### Density and band gap for a set of crystals that contain oxygen

Below are 12 crystals that contain oxygen with their density and band gap. The values come from calculations with PBEsol, run in VASP.

```
crystal    structure  density (g/cm³)  band gap (eV)
CuPtO2          R-3m            11.07            0.0
HfW2O6            C2             8.62            0.3
TcO2        fluorite             7.80            0.0
Ge6O           P-31m             6.31            0.0
Na2PbO2       I4/mmm             5.95            0.0
FeCuO2          C2/m             5.75            0.0
MoSnO5            Pm             5.19            0.6
BaCaO4          Cmmm             4.70            2.4
KNbO3            R-3             3.98            4.0
Li2FeSiO4      I-42m             3.28            0.2
GeSnO4         P-6m2             2.87            2.0
CO2            Fd-3m             2.32            3.9
```

The density and the band gap tend to move in opposite directions. A higher density mostly goes with a smaller band gap. One exception is HfW2O6. It has a higher density than FeCuO2 (8.62 g/cm³ against 5.75 g/cm³), but a larger band gap (0.3 eV against 0.0 eV). A further exception is MoSnO5 compared with Li2FeSiO4. The density of MoSnO5 is higher, 5.19 g/cm³ compared with 3.28 g/cm³. Yet its band gap, 0.6 eV, is larger than the 0.2 eV of Li2FeSiO4.